Table of films with (110) faces with density of states near the Fermi level and mean nearest-neighbour distance

I computed density of states near the Fermi level and mean nearest-neighbour distance for 12 films with (110) faces with PBE, using VASP 6.6.1. The results are in the table.

| crystal | crystal structure | film | DOS within 0.2 eV of the Fermi level (states/eV per atom) | mean nearest-neighbour distance (Å) |
|---|---|---|---|---|
| GaBi(110) | zinc blende | 6.8 Å | 0.14 | 2.79 |
| CuAu(110) | P4/mmm | 4.0 Å | 0.34 | 2.64 |
| WB(110) | I4_1/amd | 4.4 Å | 0.40 | 2.05 |
| MgHg2(110) | I4/mmm | 8.3 Å | 0.43 | 2.98 |
| NiPdSi(110) | half-Heusler | 3.9 Å | 0.47 | 2.35 |
| HfTi2CN2(110) | I4/mmm | 4.4 Å | 0.49 | 2.10 |
| MoAsP(110) | Cmc2_1 | 12.4 Å | 0.51 | 2.38 |
| RuSi(110) | CsCl type | 6.2 Å | 0.55 | 2.51 |
| W2MoSi6(110) | Fmmm | 5.9 Å | 0.55 | 2.43 |
| Ti2RuRe(110) | Heusler | 8.8 Å | 1.01 | 2.63 |
| Co2Ni5(110) | – | 9 Å, Co at the surface | 1.46 | 2.41 |
| Pd(110) | fcc | 13.9 Å | 2.35 | 2.74 |

MgHg2(110) has the largest mean nearest-neighbour distance in the table, 2.98 Å. WB(110) has the smallest, 2.05 Å. The mean nearest-neighbour distance does not track the density of states near the Fermi level here, as far as I can see.